The following table gives 17 crystals that contain sulfur together with their Young's modulus and maximum zone-centre phonon frequency without LO shift, as obtained from PBE+D3(BJ) calculations run in Quantum ESPRESSO 7.5.

| crystal | structure | Young's modulus (GPa) | max. phonon at Γ, no LO shift (cm⁻¹) |
|---|---|---|---|
| SiS2 | Ibam | 20 | 615 |
| Al4SeS3 | P3m1 | 51 | 491 |
| Al2SeS | R3m | 49 | 478 |
| AlGaSeS | P3m1 | 50 | 474 |
| SnS2 | P6_3mc | 58 | 347 |
| GaSBr | Pmmn | 48 | 336 |
| GaInS2 | P-6m2 | 46 | 330 |
| HgS | P3_221 | 35 | 327 |
| GaInS2 | P-3m1 | 47 | 323 |
| SnSeS | P3m1 | 54 | 304 |
| Sn3Se4S2 | R3 | 52 | 294 |
| GaInSeS | R3m | 47 | 292 |
| InS | P6_3/mmc | 41 | 288 |
| In4SeS3 | P3m1 | 40 | 280 |
| LaS | rock salt | 110 | 268 |
| In2SeS | R3m | 40 | 261 |
| Sb2TeSeS | R3m | 66 | 228 |

The maximum zone-centre phonon frequency without LO shift is highest for SiS2 (615 cm⁻¹) and lowest for Sb2TeSeS (228 cm⁻¹). There is no obvious tendency connecting Young's modulus and maximum zone-centre phonon frequency without LO shift in this table, so one cannot be used to guess the other. Averaged over the 3 crystals that contain aluminium, the maximum zone-centre phonon frequency without LO shift is 481 cm⁻¹. For the remaining crystals the average is 321 cm⁻¹.